## Worked example with crystals that contain erbium and their formation energy and volume per atom

We calculated the formation energy and volume per atom for 17 crystals that contain erbium and collected the results in the table below. The method was PBE, and the program was VASP. Unlike the other columns, the mean atomic mass needed no calculation. We worked it out from the formula.

```
crystal	mean atomic mass (u)	formation energy (eV/atom)	volume per atom (Å³)
Er4MgNi (F-43m)	125	-0.22	25.5
Er2YCo (Pnma)	121	-0.17	25.1
PrEr4Co6Sn11 (Cmmm)	112	-0.35	20.9
Er3Mn2Ge3 (Cmcm)	104	-0.62	19.8
Er2MnSi2 (C2/m)	89	-0.69	19.1
Er4CrGa12 (Im-3m)	92	-0.47	18.6
ErIn6Fe6 (Immm)	92	-0.01	17.4
Er3Cr4Pd8 (Fm-3m)	104	-0.36	17.4
ErNi6Sn6 (P6/mmm)	95	-0.28	16.9
ErNiSi (Pnma)	85	-0.84	16.6
Er2CrCo3Ge4 (P-4m2)	85	-0.53	16.1
Er2V12GaGe11 (P-6m2)	70	-0.42	15.6
ErLu4V2B7 (Cmmm)	75	-0.04	15.4
Er3MnC4 (Immm)	76	-0.27	13.3
Er2Mn12P7 (P-6)	58	-0.71	12.7
SmErTa2Co22 (Cm)	76	-0.09	12.6
ErLuCo2C4 (Pmc2_1)	64	0.01	10.3
```

Next we compared the mean atomic mass with the volume per atom. Crystals with a higher mean atomic mass mostly had a larger volume per atom as well, though not in every case. Not all crystals followed this. Compared with Er2MnSi2, ErNi6Sn6 had a higher mean atomic mass, 95 u against 89 u, and still a smaller volume per atom, 16.9 Å³ against 19.1 Å³. Looking down the volume per atom column, we found the largest value for Er4MgNi (25.5 Å³) and the smallest for ErLuCo2C4 (10.3 Å³). The volumes we obtained with PBE were likely to be a little larger than measured ones, so the densities were likely a little too low. We should add that not every crystal in this list is known to be makeable. Calculations like ours do not show this, and some of the crystals exist only on paper.